Computed density and volume per atom for selected crystals of space group R-3m

For this exercise, the density and volume per atom of 7 crystals of space group R-3m were calculated with PET-OMat-S, using UPET, and collected in the table below.

```
crystal     density (g/cm³)  volume per atom (Å³)
Li4MnCo3O8             4.79                  8.40
ZrNbO4                 6.28                 10.94
HfNi3                 11.47                 12.83
GaInO2                 6.77                 13.29
PtRh                  16.69                 14.83
Mg4SiGe                2.52                 21.70
LiAuBr2                6.49                 23.28
```

The volume per atom was largest for LiAuBr2 and smallest for Li4MnCo3O8, with values of 23.28 Å³ and 8.40 Å³. We found no clear connection between density and volume per atom among these crystals. We used the relation that density equals the mean atomic mass over the volume per atom. For masses in u and volumes in Å³, the result was multiplied by 1.6605 to obtain g/cm³. Averaged over the 3 crystals that contain oxygen, the volume per atom was 10.88 Å³. The remaining crystals averaged 18.16 Å³.